The data cover 9 crystals that contain tin. Their minimum direct gaps were computed in VASP 6.6.1 at the LDA level. These calculations start from structures relaxed with PBE. The mean atomic mass follows directly from the formula of each crystal.

| crystal | structure | minimum direct gap (eV) | mean atomic mass (u) |
|---|---|---|---|
| GeSnO4 | P2_1 | 2.20 | 42.56 |
| WSnO5 | Pmm2 | 1.43 | 54.65 |
| CsKSnCl6 | F-43m | 2.34 | 55.94 |
| HfSnO4 | Pmmn | 1.65 | 60.20 |
| K2SnPbCl6 | P4/mmm | 1.20 | 61.68 |
| Hf2SnO6 | Immm | 1.79 | 63.52 |
| SnS | Pnma | 1.01 | 75.38 |
| Ge3SnTe3Se | Cm | 0.50 | 99.80 |
| Ge2SnTe3 | Cm | 0.49 | 107.80 |

As a rule, a larger minimum direct gap comes with a lower mean atomic mass. The trend is clear but not strict. Against the trend, the mean atomic mass of Hf2SnO6 is higher than that of WSnO5, at 63.52 u against 54.65 u. This holds although the minimum direct gap of Hf2SnO6 is larger, at 1.79 eV against 1.43 eV. The largest minimum direct gap in the table belongs to CsKSnCl6, at 2.34 eV. The smallest belongs to Ge2SnTe3, at 0.49 eV. For the 4 crystals that contain oxygen, the minimum direct gap averages 1.77 eV. For all others it averages 1.11 eV.